Calculations with PBE, performed in VASP, provide the Young's modulus, electronic permittivity, bulk modulus and mean nearest-neighbour distance of the 6 crystals of space group F-43m tabulated below.

| crystal | Young's modulus (GPa) | electronic relative permittivity | bulk modulus (GPa) | mean nearest-neighbour distance (Å) |
|---|---|---|---|---|
| BaSrZrTiO6 | 234.30 | 5.48 | 158.59 | 2.18 |
| MgSc4ZnO8 | 190.53 | 4.23 | 145.92 | 2.07 |
| MgZnIn4O8 | 152.41 | 4.41 | 132.63 | 2.10 |
| KNaTiF6 | 42.20 | 2.06 | 32.23 | 2.06 |
| KAgSiF6 | 27.19 | 2.03 | 39.11 | 1.94 |
| CsKGaAgF6 | 26.74 | 2.46 | 43.61 | 2.23 |

Among the entries, CsKGaAgF6 has the largest mean nearest-neighbour distance, at 2.23 Å, and KAgSiF6 has the smallest mean nearest-neighbour distance, at 1.94 Å. Crystals with a larger mean nearest-neighbour distance tend to have a higher electronic permittivity as well, although the relation is not strict. Against this tendency, CsKGaAgF6 has a larger mean nearest-neighbour distance than MgZnIn4O8 (2.23 Å and 2.10 Å) but a lower electronic permittivity (2.46 and 4.41). The crystals MgSc4ZnO8 and KNaTiF6 have nearly the same mean nearest-neighbour distance (2.07 Å and 2.06 Å) but clearly different values of electronic permittivity (4.23 and 2.06).